### A table of calculated elastic constant C12 and longitudinal speed of sound for crystals of space group Fm-3m

Using VASP and r2SCAN, we determined the elastic constant C12 and longitudinal speed of sound of 15 crystals of space group Fm-3m. The table summarizes these results.

```
crystal     C12 (GPa)  longitudinal speed of sound (km/s)
Rb2KAsF6         16.2                                4.06
Cs2PdF6          13.8                                2.56
AlMo3           206.2                                6.12
Ba2TiSnO6       103.3                                6.92
Cs2PtH6          10.5                                2.25
CaNb2O6          80.7                                8.95
Ba2MnMoO6        99.8                                5.99
LaMg3            26.3                                4.80
BaGe2PbO6       126.8                                6.38
Cs2MnF6          16.2                                2.77
Ba2YBiO6         64.7                                5.74
Sr2LuFeO6        86.3                                6.45
Cs2AgBiBr6       16.5                                2.79
Rb2PtH6          11.2                                2.56
Ba2TiPbO6        90.2                                6.05
```

- The elastic constant C12 ranged from 10.5 GPa for Cs2PtH6 to 206.2 GPa for AlMo3.
- Across the table, the elastic constant C12 and the longitudinal speed of sound mostly increased together.
- The comparison of AlMo3 with CaNb2O6 ran counter to this: an elastic constant C12 of 206.2 GPa against 80.7 GPa came with a longitudinal speed of sound of 6.12 km/s against 8.95 km/s, so the longitudinal speed of sound of AlMo3 was lower.
- Averaged over the 4 crystals that contain caesium, the elastic constant C12 was 14.2 GPa. The remaining crystals averaged 82.9 GPa.